The following 10 crystals of space group P3m1 were calculated with PBEsol in GPAW 26.7.0, and the table reports their density, effective hole mass and mean nearest-neighbour distance. The mean atomic mass column follows from the formula of each crystal and is included for reference.

| crystal | density (g/cm³) | hole mass (mₑ) | mean atomic mass (u) | mean nearest-neighbour distance (Å) |
|---|---|---|---|---|
| AlIn2N3 | 6.01 | 0.22 | 50 | 2.02 |
| Cu4BrCl3 | 4.68 | 0.64 | 55 | 2.31 |
| NaLi5Bi2 | 4.41 | 0.20 | 59 | 2.83 |
| ZrHfTiPb3O9 | 8.80 | 0.69 | 72 | 2.07 |
| MgCdSe2 | 4.52 | 0.33 | 74 | 2.59 |
| Mg2Zn4Te3Se3 | 4.86 | 0.28 | 77 | 2.53 |
| Hf2TiPb3O9 | 9.54 | 0.71 | 78 | 2.08 |
| NaSbTeSe | 4.36 | 0.08 | 88 | 2.82 |
| Cd2PbSeS2 | 5.61 | 0.60 | 96 | 2.60 |
| MgZnCd4Te4Se2 | 5.48 | 0.20 | 101 | 2.67 |

- There is a general tendency for the effective hole mass to increase along with the density, with some departures from it.
- One departure concerns AlIn2N3 and Cu4BrCl3. The density is 6.01 g/cm³ for AlIn2N3 and 4.68 g/cm³ for Cu4BrCl3, while the effective hole mass is 0.22 mₑ and 0.64 mₑ respectively, so the effective hole mass of AlIn2N3 is smaller despite the higher density.
- The largest effective hole mass in the table belongs to Hf2TiPb3O9 (0.71 mₑ), and the smallest to NaSbTeSe (0.08 mₑ).
- Splitting the table by whether the crystals contain lead gives mean effective hole masses of 0.67 mₑ for those 3 and 0.28 mₑ for the rest.